Below you will find 17 crystals that contain cobalt, together with their density and volume per atom. These numbers were calculated using MACE and MACE-MPA-0. Unlike the other columns, the mean atomic mass is simply worked out from the formula of each crystal.

<table>
<tr><th>crystal</th><th>structure</th><th>mean atomic mass (u)</th><th>density (g/cm³)</th><th>volume per atom (Å³)</th></tr>
<tr><td>VCo4Si10</td><td>I4/mmm</td><td>38</td><td>4.7</td><td>13.5</td></tr>
<tr><td>TiVMnCo</td><td>P4mm</td><td>53</td><td>7.1</td><td>12.5</td></tr>
<tr><td>CoAu</td><td>P4/mmm</td><td>128</td><td>14.5</td><td>14.6</td></tr>
<tr><td>CoNiGeS4</td><td>Cm</td><td>45</td><td>4.4</td><td>17.3</td></tr>
<tr><td>CoPt3</td><td>Cu3Au type</td><td>161</td><td>18.2</td><td>14.7</td></tr>
<tr><td>Co2Ni3Cu</td><td>C2/m</td><td>60</td><td>8.9</td><td>11.1</td></tr>
<tr><td>CoSnO3</td><td>R-3</td><td>45</td><td>6.3</td><td>11.9</td></tr>
<tr><td>HfCo2Si</td><td>P4/mmm</td><td>81</td><td>10.3</td><td>13.1</td></tr>
<tr><td>FeCo</td><td>R-3m</td><td>57</td><td>8.2</td><td>11.6</td></tr>
<tr><td>Mn2Fe2Co2PdPt</td><td>R3m</td><td>80</td><td>10.0</td><td>13.3</td></tr>
<tr><td>MnFe2Co9</td><td>P4/mmm</td><td>58</td><td>8.6</td><td>11.3</td></tr>
<tr><td>FeCoPt6</td><td>I4/mmm</td><td>161</td><td>18.0</td><td>14.8</td></tr>
<tr><td>Co3Ni5B4</td><td>Amm2</td><td>43</td><td>8.1</td><td>8.8</td></tr>
<tr><td>Al6Co</td><td>C2/m</td><td>32</td><td>3.5</td><td>14.8</td></tr>
<tr><td>Al4Co2NiPt</td><td>P4/mmm</td><td>60</td><td>8.0</td><td>12.4</td></tr>
<tr><td>Co2NiIr</td><td>P4/mmm</td><td>92</td><td>12.7</td><td>12.1</td></tr>
<tr><td>Al2CoCu2</td><td>Imm2</td><td>48</td><td>6.3</td><td>12.7</td></tr>
</table>

Broadly speaking, where the mean atomic mass is higher, the density is higher as well. Compared with Co3Ni5B4, Al2CoCu2 has the higher mean atomic mass (48 u against 43 u), yet its density of 6.3 g/cm³ is lower than the 8.1 g/cm³ of Co3Ni5B4. Al2CoCu2 is the less dense of the two even though its atoms are heavier. The reason is that they take up more room: a volume per atom of 12.7 Å³ against 8.8 Å³ for Co3Ni5B4. Since density is mean atomic mass over volume per atom, the extra room outweighs the extra mass. Comparing Al4Co2NiPt with FeCo gives another counter-example. Of the two, Al4Co2NiPt has the higher mean atomic mass, 60 u rather than 57 u, and yet the density of Al4Co2NiPt, 8.0 g/cm³, is lower than the 8.2 g/cm³ found for FeCo. The mean density is 13.6 g/cm³ for the 4 crystals that contain platinum, and 8.0 g/cm³ for those that do not. The highest density in this table is that of CoPt3, 18.2 g/cm³, while the lowest is that of Al6Co, 3.5 g/cm³.